# Worked example: mean nearest-neighbour distance and density of states near the Fermi level of films with (100) faces that contain tin

We start from 20 films with (100) faces that contain tin. For each of them the table gives the mean nearest-neighbour distance and density of states near the Fermi level, calculated at the PBEsol level with GPAW.

| crystal | crystal structure | film | mean nearest-neighbour distance (Å) | DOS within 0.2 eV of the Fermi level (states/eV per atom) |
|---|---|---|---|---|
| Si2GeSnC2(100) | Imm2 | 9.3 Å | 2.01 | 0.24 |
| Si2Ge2SnC(100) | Imm2 | 5.4 Å | 2.17 | 0.31 |
| MnCu2Sn(100) | Ama2 | 4.3 Å | 2.58 | 0.62 |
| SnP(100) | I4mm | 7.6 Å | 2.58 | 0.44 |
| SrSnP(100) | P4/nmm | 4.3 Å | 2.59 | 0.35 |
| CoAg2Sn(100) | P4/nmm | 6.1 Å | 2.60 | 0.90 |
| Mg2Cu2SnSb(100) | Pmn2_1 | 6.5 Å | 2.61 | 0.53 |
| Rh2Sn(100) | Pnma | 11.0 Å | 2.61 | 0.97 |
| NiAg2Sn(100) | P4/nmm | 8.3 Å | 2.63 | 0.44 |
| InCu2Au2Sn(100) | I4mm | 8.0 Å | 2.64 | 0.37 |
| CuAu3Sn4(100) | C2/m | 5.4 Å | 2.66 | 0.48 |
| Ti2Ge2SnSb(100) | – | 7 Å, Sn at the surface | 2.68 | 0.89 |
| CuAgPdSn(100) | Pmn2_1 | 6.8 Å | 2.72 | 0.52 |
| Tl2NiSnTe4(100) | I-42m | 4.2 Å | 2.75 | 0.88 |
| BaZn2Sn2(100) | P4/nmm | 9.5 Å | 2.86 | 0.35 |
| BaAu2Sn2(100) | P4/nmm | 9.5 Å | 2.87 | 0.55 |
| GaSn2Pb2(100) | P2/c | 18.3 Å | 2.90 | 0.42 |
| Li2Sn5(100) | P4/mbm | 5.1 Å | 2.91 | 0.43 |
| Al3Sn(100) | I4/mmm | 6.4 Å | 2.95 | 0.44 |
| Sn(100) | I4_1/amd | 14.6 Å | 3.01 | 0.58 |

The density of states near the Fermi level ranges from 0.24 states/eV per atom for Si2GeSnC2(100) to 0.97 states/eV per atom for Rh2Sn(100). For these crystals, the mean nearest-neighbour distance and the density of states near the Fermi level appear to vary independently of each other.